**Gap between filled and empty levels and defect formation energy calculated for point defects in crystals that contain gallium**

Using VASP 6.6.1, we computed the gap between filled and empty levels and defect formation energy of 13 point defects in crystals that contain gallium at the r2SCAN level. The results are listed in the table.

| crystal | crystal structure | defect | gap between filled and empty levels (eV) | defect formation energy (eV) |
|---|---|---|---|---|
| GaN | zinc blende | N vacancy, cell of 31 atoms | 0.000 | 4.42 |
| Al4Ga2Sb5As | P3m1 | Sb vacancy (site 2 of 5), cell of 35 atoms | 0.000 | 3.65 |
| Al2Ga4P5N | C2 | Ga vacancy (next to 4 P), cell of 35 atoms | 0.000 | 4.56 |
| Al2GaN3 | Cmc2_1 | Al-on-Ga antisite, cell of 48 atoms | 4.024 | -2.04 |
| AlGa2In5Sb8 | Amm2 | Ga-on-Sb antisite (next to 2 Ga and 2 In), cell of 32 atoms | 0.000 | 1.44 |
| Ga2InP3 | P6_3mc | Ga vacancy (site 1 of 2), cell of 35 atoms | 0.000 | 4.72 |
| Ga4BSb2As3 | R3m | H interstitial, cell of 41 atoms | 0.000 | 0.69 |
| GaAs | R-3m | Ga-on-As antisite, cell of 28 atoms | 0.000 | 2.14 |
| Ga4In2As3P3 | Cm | As-on-In antisite (next to 2 As and 2 P), cell of 24 atoms | 0.035 | 1.90 |
| Ga7Sb4As3 | Cm | As-on-Ga antisite (site 1 of 7), cell of 28 atoms | 0.000 | 1.80 |
| Ga2AsP | Cm | As vacancy (site 1 of 2), cell of 31 atoms | 0.000 | 3.86 |
| GaAlN2 | Cm | Ga vacancy (site 1 of 3), cell of 35 atoms | 0.449 | 7.44 |
| Ga4InCu3O8 | Pmm2 | Cu vacancy (site 2 of 3), cell of 31 atoms | 0.000 | 0.52 |

Within this set, the gap between filled and empty levels and the defect formation energy show no clear relation to each other. With a defect formation energy of 7.44 eV, the Ga vacancy in GaAlN2 stands at the upper end of the range, while the Al-on-Ga antisite in Al2GaN3, at -2.04 eV, marks the lower end.